The table lists the effective hole mass, effective electron mass and minimum direct gap of 12 crystals of space group R3m. All values come from calculations with SCAN in VASP. A separate method, r2SCAN, supplies the relaxed crystal structures used here.

```
crystal	hole mass (mₑ)	electron mass (mₑ)	minimum direct gap (eV)
Al4CdAs4S	0.3	0.34	2.0
Al4CdAs4Te	0.4	0.34	1.1
Al4CdAs4Se	0.3	0.34	2.0
ScZn3InO6	1.3	0.30	1.4
Si9Ge	0.2	0.27	1.8
K4MgAsP	2.2	0.24	0.9
MgZn2CdO4	0.7	0.20	0.7
InBN2	0.4	0.19	1.1
Zn3GaInO6	0.8	0.17	0.8
Al5B2As7	0.2	0.12	0.7
ZnCd3Te3Se	0.2	0.08	0.7
AlIn4As3P2	0.1	0.04	0.4
```

A larger effective electron mass generally goes along with a larger minimum direct gap in this table, although the trend is not strict. Against the trend, the minimum direct gap of Al4CdAs4Te is smaller than that of Si9Ge, 1.1 eV against 1.8 eV, although its effective electron mass is larger, 0.34 mₑ against 0.27 mₑ. Likewise, MgZn2CdO4 has a larger effective electron mass than Zn3GaInO6 (0.20 mₑ against 0.17 mₑ) and still a smaller minimum direct gap (0.7 eV against 0.8 eV).